## Lattice parameter c, density and mean nearest-neighbour distance of crystals of space group P-3m1 that contain copper

This table holds calculated values of lattice parameter c, density and mean nearest-neighbour distance for 6 crystals of space group P-3m1 that contain copper. The calculations used WC and were run in GPAW 26.7.0. The mean atomic mass listed here is derived from the formula rather than calculated.

| crystal | c (Å) | density (g/cm³) | mean nearest-neighbour distance (Å) | mean atomic mass (u) |
|---|---|---|---|---|
| In2CuAg | 5.30 | 8.3 | 2.6680 | 100.3 |
| Cu3Pt2 | 5.04 | 12.9 | 2.4685 | 116.2 |
| CuAgSn2 | 5.32 | 8.3 | 2.6753 | 102.2 |
| CuAgGe2 | 5.27 | 7.7 | 2.5157 | 79.2 |
| CuAgSb2 | 5.36 | 8.2 | 2.7022 | 103.7 |
| Al2Cu | 6.20 | 4.5 | 2.5510 | 39.2 |

CuAgSb2 reaches the largest mean nearest-neighbour distance in the table (2.7022 Å), while Cu3Pt2 has the smallest (2.4685 Å). Crystals with a larger mean nearest-neighbour distance mostly have a larger lattice parameter c as well. CuAgSn2 and Al2Cu go against this tendency. CuAgSn2 has the larger mean nearest-neighbour distance (2.6753 Å against 2.5510 Å), yet its lattice parameter c, 5.32 Å, is smaller than that of Al2Cu, 6.20 Å.